The density of states near the Fermi level, density and Fermi velocity of 17 crystals that contain aluminium were calculated with LDA. The program was CP2K 2026.2. The results are in the table.

| crystal | DOS within 0.2 eV of the Fermi level (states/eV per atom) | density (g/cm³) | mean Fermi velocity (×10⁵ m/s) |
|---|---|---|---|
| AlAgTe2 (Amm2) | 0.233 | 6.2 | 9.5 |
| LaAlGa (P-6m2) | 0.608 | 5.6 | 4.3 |
| MnAl (P4/mmm) | 0.513 | 5.5 | 4.8 |
| AlSb (rock salt) | 0.556 | 5.5 | 9.0 |
| ZrAlC2 (P4/mmm) | 0.568 | 5.3 | 4.6 |
| ZnAl (Cmmm) | 0.355 | 5.0 | 13.5 |
| TiAlN2 (P4/mmm) | 0.247 | 4.9 | 6.8 |
| AlGe (Cmmm) | 0.428 | 4.9 | 14.0 |
| VAl (WC type) | 0.685 | 4.7 | 3.6 |
| AlBAsN (Pmm2) | 0.199 | 4.4 | 8.3 |
| Al3Ni (C2/m) | 0.449 | 4.4 | 6.6 |
| Al3Cu (Cmmm) | 0.338 | 4.2 | 10.5 |
| AlCuS2 (Amm2) | 0.153 | 3.9 | 9.2 |
| TiAl2 (I4/mmm) | 0.492 | 3.7 | 4.6 |
| AlSbP2 (P-4m2) | 0.398 | 3.6 | 5.3 |
| TiAl3 (Cmmm) | 0.521 | 3.5 | 4.6 |
| AlPN2 (P-6m2) | 0.380 | 3.0 | 5.2 |

The density of states near the Fermi level and the Fermi velocity mostly move in opposite ways. A crystal with a higher density of states near the Fermi level usually has a lower Fermi velocity. The trend has exceptions. One is AlGe. Its density of states near the Fermi level is 0.428 states/eV per atom, above the 0.199 states/eV per atom of AlBAsN. But its Fermi velocity, 14.0 ×10⁵ m/s, is higher than the 8.3 ×10⁵ m/s of AlBAsN. 3 crystals in the table contain nitrogen. Their mean density of states near the Fermi level is 0.275 states/eV per atom. The other crystals have a mean density of states near the Fermi level of 0.450 states/eV per atom.